For 8 crystals that contain carbon I calculated the effective electron mass, density and mean nearest-neighbour distance with GFN1-xTB, running the calculations in tblite. The table lists the results. Note on the mean atomic mass: it is derived from the formula, not from the calculations.

\begin{tabular}{lrrrrr}
\hline
crystal & structure & mean atomic mass (u) & electron mass (mₑ) & density (g/cm³) & mean nearest-neighbour distance (Å) \\
\hline
Ge4PbC5 & R3m & 55.78 & 0.34 & 6.98 & 2.0039 \\
ZrSi4C5 & Imm2 & 26.36 & 1.20 & 3.60 & 1.9438 \\
SiSnC8 & P1 & 24.29 & 0.98 & 5.11 & 1.6318 \\
Si3PbC4 & P-43m & 42.44 & 0.55 & 5.67 & 1.9804 \\
Si8GeSnC10 & C222 & 26.81 & 0.42 & 3.86 & 1.9399 \\
ZrSi5C6 & R3 & 25.31 & 4.01 & 3.50 & 1.9506 \\
SiC & P6\_3/mmc & 20.05 & 0.65 & 2.15 & 1.8343 \\
Ge5SnC6 & Cm & 46.16 & 0.43 & 6.12 & 1.9866 \\
\hline
\end{tabular}

On the whole, a higher mean atomic mass goes with a larger mean nearest-neighbour distance in this table. Si8GeSnC10 has a higher mean atomic mass than ZrSi5C6 (26.81 u against 25.31 u), yet its mean nearest-neighbour distance is smaller (1.9399 Å against 1.9506 Å).